Calculated density and mean nearest-neighbour distance of crystals that contain sulfur

We report here the density and mean nearest-neighbour distance of 9 crystals that contain sulfur, as calculated at the PBEsol+D3(BJ) level in Quantum ESPRESSO. It should be borne in mind that the mean atomic mass is determined by the formula and not by the calculations.

```
crystal      structure  density (g/cm³)  mean nearest-neighbour distance (Å)  mean atomic mass (u)
HgS             P6_3mc              7.8                                 2.52                   116
HgS          rock salt              9.8                                 2.70                   116
Zn4TeSe2S        P-42m              5.4                                 2.38                    72
CdS          rock salt              6.3                                 2.67                    72
CdS        zinc blende              5.0                                 2.50                    72
CdS           wurtzite              5.0                                 2.50                    72
Zn4Se3S          P-43m              5.3                                 2.35                    66
CdZnS2           P-4m2              4.8                                 2.35                    60
Mg3ZnS4          Pm-3m              3.4                                 2.54                    33
```

A higher density is, on the whole, accompanied by a higher mean atomic mass. This tendency is not without exceptions. Zn4Se3S has a higher density than CdS (zinc blende) (5.3 g/cm³ against 5.0 g/cm³), yet its mean atomic mass is lower (66 u against 72 u). Of CdS (zinc blende) and Zn4Se3S, the former has the heavier atoms yet is less dense. The difference lies in the volume per atom, which is 24.1 Å³ for CdS (zinc blende) and 20.8 Å³ for Zn4Se3S. Of the crystals considered, HgS (rock salt) has the highest density, at 9.8 g/cm³, whereas Mg3ZnS4, at 3.4 g/cm³, has the lowest.